Collected here are 8 point defects in crystals that contain platinum together with their maximum shift of a host atom, outward shift of the neighbours and defect formation energy, as calculated in UPET with PET-OMat-S.

```
crystal   crystal structure                                                                 defect  max. shift of a host atom (Å)  mean outward shift of neighbours (Å)  defect formation energy (eV)
NaPt2Se3             P6_3mc                      Na-on-Pt antisite (6-fold site), cell of 24 atoms                          0.352                                  0.29                         1.368
Al6Pt6W                  Cm                             Al vacancy (site 2 of 4), cell of 25 atoms                          0.149                                 −0.03                         2.412
Pt                     R-3m  Pt vacancy, +2.4% biaxial strain in the (111) plane, cell of 26 atoms                          0.078                                 −0.07                         0.757
Pt2Mo                  Immm                                    Pt-on-Mo antisite, cell of 27 atoms                          0.067                                  0.04                        −0.314
FeNiPt2              P4/mmm                                    Pt-on-Fe antisite, cell of 32 atoms                          0.062                                  0.05                         0.711
CuPt                   R-3m                                    Pt-on-Cu antisite, cell of 32 atoms                          0.054                                  0.02                        −0.067
NiPt                 P4/mmm                                    Pt-on-Ni antisite, cell of 32 atoms                          0.054                                  0.04                         0.065
AlPtMo6                Pm-3                                    Mo-on-Pt antisite, cell of 32 atoms                          0.014                                 −0.01                         0.663
```

The highest defect formation energy belongs to the Al vacancy in Al6Pt6W (2.412 eV) and the lowest to the Pt-on-Mo antisite in Pt2Mo (−0.314 eV). On the whole, the maximum shift of a host atom is larger where the defect formation energy is higher, although the rule is not strict. Not every pair fits, however. Compared with the Pt-on-Mo antisite in Pt2Mo, the Mo-on-Pt antisite in AlPtMo6 has the higher defect formation energy, 0.663 eV against −0.314 eV, and still its maximum shift of a host atom of 0.014 Å is smaller than the 0.067 Å of the Pt-on-Mo antisite in Pt2Mo. We treat the defects as neutral, and their energies are taken relative to the pure elements with which atoms are exchanged.